Below are the density of states near the Fermi level, mean nearest-neighbour distance and formation energy of 9 crystals of space group P4/mmm that contain tin. They were calculated with LDA. The program was CP2K.

```
crystal	DOS within 0.2 eV of the Fermi level (states/eV per atom)	mean nearest-neighbour distance (Å)	formation energy (eV/atom)
Mg6ZnSn	0.392	3.03	-0.0442
Mg6GaSn	0.384	3.05	-0.0788
Mg6InSn	0.378	3.14	-0.0966
HgSnTeSe	0.344	2.93	-0.2172
ZnSnTeSe	0.294	2.85	-0.2381
CdSnTeSe	0.226	2.95	-0.3183
ZnSnS2	0.214	2.67	-0.4525
CdSnS2	0.186	2.76	-0.5283
HgSnF6	0.107	2.02	-1.9560
```

The formation energy and the density of states near the Fermi level give exactly the same ranking of these crystals.